Calculated values of the mean nearest-neighbour distance, elastic constant C12 and longitudinal speed of sound are reported for 14 crystals of three elements. MACE was used throughout, with MACE-MPA-0 as the method.

| crystal | mean nearest-neighbour distance (Å) | C12 (GPa) | longitudinal speed of sound (km/s) |
|---|---|---|---|
| HfW2N3 (I4/mmm) | 2.132 | 310.13 | 5.57 |
| TaNbC (P-3m1) | 2.196 | 165.46 | 5.93 |
| Zr2VN3 (P-3m1) | 2.207 | 151.52 | 7.50 |
| Ti4AlN5 (R-3m) | 2.083 | 136.13 | 9.25 |
| ZrCdO3 (R32) | 2.153 | 127.19 | 5.41 |
| Al6WO12 (R-3) | 1.894 | 119.71 | 8.36 |
| Sc3PO7 (R3m) | 1.805 | 91.40 | 7.12 |
| Y4P2S3 (P-6m2) | 2.737 | 66.02 | 5.22 |
| AlInP2 (P3m1) | 2.430 | 62.67 | 5.92 |
| GdNiBi (half-Heusler) | 2.831 | 51.34 | 3.94 |
| SnPb2S3 (P-3m1) | 2.970 | 30.91 | 3.54 |
| RbOs2Se6 (Fd-3m) | 2.614 | 27.25 | 3.07 |
| SrMnSn2 (I4/mmm) | 3.002 | 20.84 | 3.13 |
| GeSnPb2 (P-4m2) | 2.815 | 20.17 | 2.36 |

The lowest longitudinal speed of sound is obtained for GeSnPb2, with 2.36 km/s, and the highest for Ti4AlN5, with 9.25 km/s. On the whole, crystals with a higher longitudinal speed of sound are found to have a smaller mean nearest-neighbour distance. This tendency does not hold for Zr2VN3 and HfW2N3. Although Zr2VN3 has the higher longitudinal speed of sound of the two (7.50 km/s against 5.57 km/s), its mean nearest-neighbour distance, 2.207 Å, is larger than that of HfW2N3, 2.132 Å. For the 3 crystals that contain tin, the longitudinal speed of sound averages 3.01 km/s, against 6.12 km/s for all other entries.